Calculations with PBE in VASP 6.6.1 provide the density, volume per atom and formation energy of the 11 crystals that contain niobium compiled below. Mean atomic masses were determined from the formulas and are not computed results.

```
crystal             density (g/cm³)  volume per atom (Å³)  mean atomic mass (u)  formation energy (eV/atom)
TaNbW2 (C2/m)                 15.68                 16.98                   160                       -0.06
NbCu (NiAs type)               7.81                 16.64                    78                        0.58
TaNbTc2 (Heusler)             12.08                 16.14                   117                       -0.42
NbNiSi2Ge2 (F222)              6.54                 14.93                    59                       -0.03
Nb4SiCN2 (I4/mmm)              7.31                 12.48                    55                       -0.39
NbCo6Mo (P-6m2)                9.60                 11.73                    68                       -0.13
Mg2NbO4 (Imma)                 4.24                 11.51                    29                       -2.66
Ta4NbMoC2N4 (P3m1)            12.52                 10.97                    83                       -0.83
NbCrW2C4 (Pmm2)               11.29                 10.31                    70                       -0.11
Ti4NbRuC3N3 (Pm)               6.27                 10.23                    39                       -0.88
NbVCrN3 (P-62m)                6.54                 10.07                    40                       -0.89
```

For the majority of entries, a higher formation energy is accompanied by a larger volume per atom. NbCrW2C4 and TaNbTc2 run counter to this trend. The formation energy is -0.11 eV/atom for NbCrW2C4 and -0.42 eV/atom for TaNbTc2, whereas the volume per atom is 10.31 Å³ and 16.14 Å³, so that the volume per atom of NbCrW2C4 is smaller despite its higher formation energy. With 16.98 Å³, TaNbW2 shows the largest volume per atom of the crystals listed, whereas NbVCrN3 shows the smallest volume per atom, 10.07 Å³. Averaged over the 4 crystals that contain nitrogen, the volume per atom is 10.94 Å³. For the remaining crystals, the mean is 14.03 Å³.